# Crystals that contain sulfur: minimum direct gap and density

For 10 crystals that contain sulfur, minimum direct gap and density were calculated with LDA using CP2K. The results are listed below.

\begin{tabular}{lrrr}
\hline
crystal & structure & minimum direct gap (eV) & density (g/cm³) \\
\hline
ZnAl2S4 & spinel & 2.31 & 3.4 \\
Mg3Zn2S5 & I4/mmm & 1.24 & 3.7 \\
MgAlGa3CdS8 & R3m & 1.47 & 3.9 \\
Mg4Se3S & Pm-3m & 1.65 & 3.9 \\
MgZn2SeS2 & I-4m2 & 1.84 & 3.9 \\
Cu2SiS3 & Cmc2\_1 & 1.45 & 4.2 \\
MgZn3HgS5 & R3m & 0.85 & 4.7 \\
Cd5HgS6 & P3m1 & 0.48 & 5.4 \\
ZrSO & P4/nmm & 0.61 & 5.9 \\
BiSbS3 & C2/m & 0.22 & 6.1 \\
\hline
\end{tabular}

The largest minimum direct gap in the table belongs to ZnAl2S4 at 2.31 eV, the smallest to BiSbS3 at 0.22 eV. Minimum direct gap and density tend to move in opposite directions: where minimum direct gap is larger, density is usually lower. MgAlGa3CdS8 and Mg3Zn2S5 do not fit this pattern. Minimum direct gap is larger for MgAlGa3CdS8 (1.47 eV against 1.24 eV), while its density is higher (3.9 g/cm³ against 3.7 g/cm³).

With LDA, calculated volumes are usually a little too small, which makes the densities slightly too high.